Crystals that contain zinc: band gaps

The table below lists the band gaps of 8 crystals that contain zinc, calculated with GLLB-SC in GPAW 26.7.0. Structural relaxation was carried out separately, with PBEsol, prior to these calculations. The mean atomic mass is not a result of the calculations. It follows directly from the chemical formula.

| crystal | structure | band gap (eV) | mean atomic mass (u) |
|---|---|---|---|
| ZnSe2 | Pa-3 | 1.43 | 74.4 |
| MgZnO2 | Pmm2 | 4.07 | 30.4 |
| Zn3CdO4 | Pm | 1.71 | 46.6 |
| Zn3Te2Se | C222 | 1.90 | 88.4 |
| MgZn3S4 | P-43m | 4.12 | 43.6 |
| ZnSiN2 | P3m1 | 1.92 | 30.4 |
| ZnF2 | rutile | 6.69 | 34.5 |
| ZnCd3Se4 | P3m1 | 1.54 | 89.8 |

The band gap and the mean atomic mass tend to run in opposite directions: where the band gap is larger, the mean atomic mass is usually lower. Compare MgZn3S4 and ZnSiN2: the band gap is 4.12 eV for MgZn3S4 and 1.92 eV for ZnSiN2, so MgZn3S4 has the larger band gap. Its mean atomic mass, however, is higher: 43.6 u against 30.4 u. Reading down the band gap column, the largest value is that of ZnF2, 6.69 eV, and the smallest value is that of ZnSe2, 1.43 eV. The 3 crystals that contain selenium have a mean band gap of 1.62 eV. The others have a mean of 3.70 eV. Zn3Te2Se and ZnSiN2 have nearly the same band gap, 1.90 eV and 1.92 eV, but clearly different mean atomic masses: 88.4 u and 30.4 u.